For 17 crystals of space group R-3m I calculated the minimum direct gap and formation energy with PBEsol in VASP 6.6.1. The results are in the table that follows. Mean atomic mass is fixed by the formula, so it is not a result of these calculations.

| crystal | mean atomic mass (u) | minimum direct gap (eV) | formation energy (eV/atom) |
|---|---|---|---|
| NaLiSb2F12 | 31 | 4.9 | -2.544 |
| CaMgO2 | 24 | 4.3 | -2.865 |
| Zr2Hf2GeO10 | 51 | 2.4 | -3.066 |
| CsLaSe2 | 107 | 2.3 | -1.790 |
| CaLaPO | 56 | 2.1 | -2.104 |
| Mg3Cd2O5 | 38 | 1.7 | -2.077 |
| Ca2AsI | 70 | 1.7 | -1.498 |
| NaAgF2 | 42 | 1.6 | -1.790 |
| ZrSi5N8 | 25 | 1.5 | -1.022 |
| AgGaS2 | 60 | 1.3 | -0.396 |
| LiCu3O2 | 38 | 1.3 | -0.764 |
| CaHgI2F2 | 89 | 1.2 | -2.024 |
| CdSnS2 | 74 | 0.6 | -0.484 |
| SnPb6Te7 | 161 | 0.5 | -0.362 |
| K4AsF | 42 | 0.5 | -0.974 |
| Li4AsCl | 23 | 0.3 | -0.955 |
| GeSn5N8 | 56 | 0.3 | 0.038 |

I see a tendency for the formation energy to run against the minimum direct gap: where the minimum direct gap is larger, the formation energy is mostly lower. An example against the trend: AgGaS2 has a larger minimum direct gap than K4AsF, 1.3 eV compared with 0.5 eV, and still a higher formation energy, -0.396 eV/atom compared with -0.974 eV/atom. Taking only the 3 crystals that contain tin, I get a mean minimum direct gap of 0.5 eV, compared with 1.9 eV for all other entries.